For each of 7 crystals with the bcc structure, the following table gives the density and lattice parameter a as calculated with BLYP in the unnamed code.

| crystal | density (g/cm³) | a (Å) |
|---|---|---|
| Mo | 9.7 | 3.20 |
| W | 18.3 | 3.22 |
| Ta | 16.0 | 3.35 |
| Nb | 8.2 | 3.36 |
| Li | 0.6 | 3.42 |
| Mg | 1.7 | 3.60 |
| Ca | 1.6 | 4.38 |

There is a general tendency for the lattice parameter a to be smaller where the density is higher. One deviation concerns W and Mo, where the density is higher for W (18.3 g/cm³, compared with 9.7 g/cm³ for Mo) but the lattice parameter a of W (3.22 Å) is larger than that of Mo (3.20 Å). At the upper end of the range of lattice parameter a lies Ca with 4.38 Å, and at the lower end Mo with 3.20 Å.

With BLYP, the calculated volumes tend to be slightly too large, which makes the densities slightly too low.